Calculated formation energy, volume per atom and density of states near the Fermi level of crystals that contain niobium

The table below lists the calculated formation energy, volume per atom and density of states near the Fermi level of 12 crystals that contain niobium, obtained with vdW-DF-cx in SIESTA 5.4.2. Note on the columns: the mean atomic mass is derived from the formula, not from the calculations.

```
crystal      structure  formation energy (eV/atom)  volume per atom (Å³)  DOS within 0.2 eV of the Fermi level (states/eV per atom)  mean atomic mass (u)
ZrNbPb2O6         I4mm                       -2.51                  13.8                                                      0.370                    69
Hf3NbN4           R-3m                       -1.97                  11.4                                                      0.335                    86
TaNbWP3             Cm                       -0.84                  15.3                                                      0.363                    92
TaNbS5            Amm2                       -0.80                  24.1                                                      0.576                    62
NbPtTe2S2         P2/m                       -0.57                  21.5                                                      0.553                   101
NbMo2Te4Se2       P3m1                       -0.45                  24.7                                                      0.520                   106
Ti2NbMoSi4        Pmm2                       -0.44                  14.9                                                      0.492                    50
NbPt2Se6          C2/m                       -0.42                  21.8                                                      0.607                   106
NbVSi2            Immm                       -0.34                  14.3                                                      0.629                    50
NbPtIrMo5         Pmm2                       -0.15                  15.6                                                      1.187                   120
Nb2NiIrSi2        R-3m                       -0.15                  16.4                                                      0.434                    82
La2ScNb           Pmm2                        0.40                  25.9                                                      1.392                   104
```

Looking down the table, the crystals with a higher density of states near the Fermi level mostly show a higher formation energy as well. Not every crystal follows this pattern. Compare TaNbS5 and Nb2NiIrSi2, whose density of states near the Fermi level values are 0.576 states/eV per atom and 0.434 states/eV per atom, respectively. Although the density of states near the Fermi level of TaNbS5 is higher, its formation energy (-0.80 eV/atom) is lower than that of Nb2NiIrSi2 (-0.15 eV/atom). Of all entries, La2ScNb shows the highest density of states near the Fermi level, 1.392 states/eV per atom, and Hf3NbN4 the lowest, 0.335 states/eV per atom. With a density of states near the Fermi level of 0.370 states/eV per atom for ZrNbPb2O6 and 0.363 states/eV per atom for TaNbWP3, the two are almost alike in this respect, but their formation energy is quite different: -2.51 eV/atom against -0.84 eV/atom.